The table below lists the quasiparticle mass enhancement and Sommerfeld coefficient of 16 crystals that contain indium, calculated with PBEsol+DMFT in w2dynamics. The crystal structures were relaxed beforehand with another method, r2SCAN. DMFT describes the paramagnet at 600 K. The mean atomic mass is not a calculated result. It follows directly from the formula.

| crystal | mass enhancement | mean atomic mass (u) | Sommerfeld coefficient γ (mJ/(K²·mol of atoms)) |
|---|---|---|---|
| In2Ru (Fddd) | 1.19 | 110.24 | 0.21 |
| InNiSn (half-Heusler) | 1.11 | 97.41 | 0.93 |
| InAu2Pd (P4/mmm) | 1.01 | 153.79 | 0.94 |
| InAu4Pd7 (P-43m) | 1.05 | 137.30 | 1.10 |
| In2Ru (P4/mmm) | 1.14 | 110.24 | 1.15 |
| InNiBi (half-Heusler) | 1.18 | 127.50 | 1.15 |
| In3Ni2Ag (Cmmm) | 1.21 | 94.95 | 1.37 |
| In2NiAgAu (P3m1) | 1.27 | 118.63 | 1.46 |
| In3Rh2 (P-3m1) | 1.08 | 110.06 | 1.66 |
| InRuPb (Imma) | 1.16 | 141.03 | 1.87 |
| InNiAu2 (I-4m2) | 1.55 | 141.86 | 1.88 |
| Ti2In5 (P4/mbm) | 1.39 | 95.69 | 2.19 |
| In2Ni6C (Fm-3m) | 1.34 | 65.98 | 2.21 |
| Ti2In (P6_3/mmc) | 1.38 | 70.18 | 5.55 |
| In2Co6CN (Fm-3m) | 1.99 | 60.93 | 6.04 |
| Co3InN (Pm-3m) | 2.16 | 61.13 | 7.14 |

Compare the quasiparticle mass enhancement and Sommerfeld coefficient columns: a larger quasiparticle mass enhancement tends to go with a larger Sommerfeld coefficient. In3Rh2 and In2Ru (Fddd) break the rule: In2Ru (Fddd) has a larger quasiparticle mass enhancement (1.19 against 1.08) and still a smaller Sommerfeld coefficient (0.21 mJ/(K²·mol of atoms) against 1.66 mJ/(K²·mol of atoms)). Among these crystals, InAu2Pd has the smallest quasiparticle mass enhancement (1.01) and Co3InN the largest (2.16).